Computed refractive index and band gap: crystals of three elements

The table lists refractive index and band gap for 12 crystals of three elements, calculated with PW91 in VASP. Structures were relaxed beforehand with PBEsol. Mean atomic masses come directly from the formulas, not from the calculations.

| crystal | long-wavelength refractive index | band gap (eV) | mean atomic mass (u) |
|---|---|---|---|
| Be2TeSe (P-4m2) | 2.611 | 1.8 | 56 |
| Be4Te3Se (P-43m) | 2.675 | 1.9 | 62 |
| Be4TeSe3 (P-43m) | 2.536 | 2.0 | 50 |
| ZnHF (half-Heusler) | 2.253 | 2.1 | 28 |
| CdHF (half-Heusler) | 2.202 | 2.2 | 44 |
| ScAlN2 (R3m) | 2.432 | 3.0 | 25 |
| LiHS (Ama2) | 1.785 | 3.4 | 13 |
| BaHF (half-Heusler) | 1.701 | 3.8 | 52 |
| SrHF (half-Heusler) | 1.662 | 4.6 | 36 |
| CaPbF4 (R-3m) | 1.679 | 4.6 | 54 |
| ScAlO3 (R3c) | 2.043 | 4.8 | 24 |
| SrCaF4 (R-3m) | 1.507 | 7.1 | 34 |

Crystals whose refractive index is higher tend to have a smaller band gap. One case against the tendency is ScAlO3 versus BaHF: refractive index 2.043 against 1.701, but band gap 4.8 eV against 3.8 eV, so the band gap of ScAlO3 is larger.